### The band gaps of crystals of two elements, as calculated

Here are 7 crystals of two elements with their band gaps, calculated with mBJ using VASP 6.6.1. The crystal structures were relaxed with HSE06 before these calculations. Only the mean atomic mass is not a result of the calculations, since it follows from the formula.

```json
[
  {"crystal": "ZnO", "structure": "rock salt", "band gap (eV)": 2.8, "mean atomic mass (u)": 40.7},
  {"crystal": "ZrO2", "structure": "fluorite", "band gap (eV)": 4.5, "mean atomic mass (u)": 41.1},
  {"crystal": "ZrO2", "structure": "I4_1/amd", "band gap (eV)": 4.9, "mean atomic mass (u)": 41.1},
  {"crystal": "BAs", "structure": "zinc blende", "band gap (eV)": 1.7, "mean atomic mass (u)": 42.9},
  {"crystal": "BAs", "structure": "wurtzite", "band gap (eV)": 1.7, "mean atomic mass (u)": 42.9},
  {"crystal": "RuSi", "structure": "P2_13", "band gap (eV)": 0.2, "mean atomic mass (u)": 64.6},
  {"crystal": "PbSe", "structure": "rock salt", "band gap (eV)": 0.9, "mean atomic mass (u)": 143.1}
]
```

ZrO2 (I4_1/amd) has the largest band gap in the table, at 4.9 eV, and RuSi the smallest, at 0.2 eV. On the whole, the band gap falls as the mean atomic mass rises in this table. Against this, ZrO2 (I4_1/amd) has a higher mean atomic mass than ZnO (41.1 u against 40.7 u), while its band gap is larger: 4.9 eV against 2.8 eV. Take ZnO and ZrO2 (I4_1/amd). Their mean atomic mass is almost equal (40.7 u against 41.1 u), while their band gap differs clearly (2.8 eV against 4.9 eV). Averaged over the 3 crystals that contain oxygen, the band gap comes to 4.1 eV. For the rest it is 1.1 eV.